# Overview of crystals that contain indium with calculated minimum optical phonon frequency and volume per atom

We calculate the minimum optical phonon frequency and volume per atom of 9 crystals that contain indium with PBEsol+D3(BJ), using SIESTA 5.4.2, and collect the values in the table below.

\begin{tabular}{lrrr}
\hline
crystal & structure & min. optical phonon at Γ (cm⁻¹) & volume per atom (Å³) \\
\hline
In2PBr & Pmn2\_1 & 33.8 & 25.352 \\
In3Sb2As & I-4m2 & 34.3 & 31.882 \\
AlInSbP & Pmm2 & 59.6 & 26.463 \\
InBSbP & R3m & 62.9 & 21.264 \\
InAs & wurtzite & 36.7 & 27.928 \\
InTe & P6\_3/mmc & 16.2 & 33.889 \\
AlInSbP & P-4m2 & 42.8 & 26.619 \\
In3AsPN & Imm2 & 40.3 & 22.305 \\
InP & wurtzite & 47.4 & 25.154 \\
\hline
\end{tabular}

Of all entries, InTe reaches the largest volume per atom (33.889 Å³), while InBSbP shows the smallest (21.264 Å³). In general, the volume per atom falls as the minimum optical phonon frequency rises, although not in every case. The tendency does not hold between AlInSbP (Pmm2) and In3AsPN: the minimum optical phonon frequency is 59.6 cm⁻¹ for AlInSbP (Pmm2) and 40.3 cm⁻¹ for In3AsPN, but the volume per atom is 26.463 Å³ for AlInSbP (Pmm2) and 22.305 Å³ for In3AsPN, so AlInSbP (Pmm2) has the larger volume per atom. A close match in minimum optical phonon frequency (33.8 cm⁻¹ for In2PBr, 34.3 cm⁻¹ for In3Sb2As) comes with a clear difference in volume per atom (25.352 Å³ for In2PBr, 31.882 Å³ for In3Sb2As). The 6 crystals that contain phosphorus have a mean volume per atom of 24.526 Å³, the others a mean of 31.233 Å³. Some of the crystals here exist only on paper, and calculations like these do not tell which of them can be made.